Work function, density of states near the Fermi level and surface energy of films that contain platinum

The following table holds calculated work function, density of states near the Fermi level and surface energy for 10 films that contain platinum. VASP 6.6.1 was used with PBE for all of them.

```json
[
  {"crystal": "NiPtSiGe(100)", "crystal structure": "P2_1", "film": "4.9 Å", "work function (eV)": 4.67, "DOS within 0.2 eV of the Fermi level (states/eV per atom)": 0.359, "surface energy (J/m²)": 0.580},
  {"crystal": "Al6CuPt2(10-10)", "crystal structure": "P-3m1", "film": "14.3 Å", "work function (eV)": 4.30, "DOS within 0.2 eV of the Fermi level (states/eV per atom)": 0.409, "surface energy (J/m²)": 1.509},
  {"crystal": "Pt2B(10-10)", "crystal structure": "P6_3/mmc", "film": "7.6 Å", "work function (eV)": 5.28, "DOS within 0.2 eV of the Fermi level (states/eV per atom)": 0.442, "surface energy (J/m²)": 1.140},
  {"crystal": "AgPt(10-10)", "crystal structure": "R-3m", "film": "6.5 Å", "work function (eV)": 4.99, "DOS within 0.2 eV of the Fermi level (states/eV per atom)": 0.617, "surface energy (J/m²)": 1.301},
  {"crystal": "Al2CoPt2(010)", "crystal structure": "Imm2", "film": "3.7 Å", "work function (eV)": 4.56, "DOS within 0.2 eV of the Fermi level (states/eV per atom)": 0.739, "surface energy (J/m²)": 1.575},
  {"crystal": "Fe2NiPt(110)", "crystal structure": "Pmmm", "film": "8.6 Å", "work function (eV)": 4.95, "DOS within 0.2 eV of the Fermi level (states/eV per atom)": 0.893, "surface energy (J/m²)": 1.871},
  {"crystal": "Fe2CoPt(010)", "crystal structure": "Immm", "film": "6.4 Å", "work function (eV)": 4.98, "DOS within 0.2 eV of the Fermi level (states/eV per atom)": 1.059, "surface energy (J/m²)": 1.889},
  {"crystal": "PtRh(101)", "crystal structure": "P4/mmm", "film": "20.3 Å", "work function (eV)": 5.41, "DOS within 0.2 eV of the Fermi level (states/eV per atom)": 1.904, "surface energy (J/m²)": 1.722},
  {"crystal": "PdPt(110)", "crystal structure": "I4_1/amd", "film": "7.0 Å", "work function (eV)": 4.89, "DOS within 0.2 eV of the Fermi level (states/eV per atom)": 2.030, "surface energy (J/m²)": 1.714},
  {"crystal": "Pd2Pt(001)", "crystal structure": "I4/mmm", "film": "11.9 Å", "work function (eV)": 5.07, "DOS within 0.2 eV of the Fermi level (states/eV per atom)": 2.097, "surface energy (J/m²)": 1.545}
]
```

Crystals with a higher density of states near the Fermi level mostly have a higher surface energy as well. Not every pair follows the trend. For Pd2Pt(001), the density of states near the Fermi level is 2.097 states/eV per atom and the surface energy is 1.545 J/m². For Fe2NiPt(110), they are 0.893 states/eV per atom and 1.871 J/m². So Pd2Pt(001) has the higher density of states near the Fermi level but the lower surface energy. Pd2Pt(001) has the highest density of states near the Fermi level, with 2.097 states/eV per atom. NiPtSiGe(100) has the lowest, with 0.359 states/eV per atom.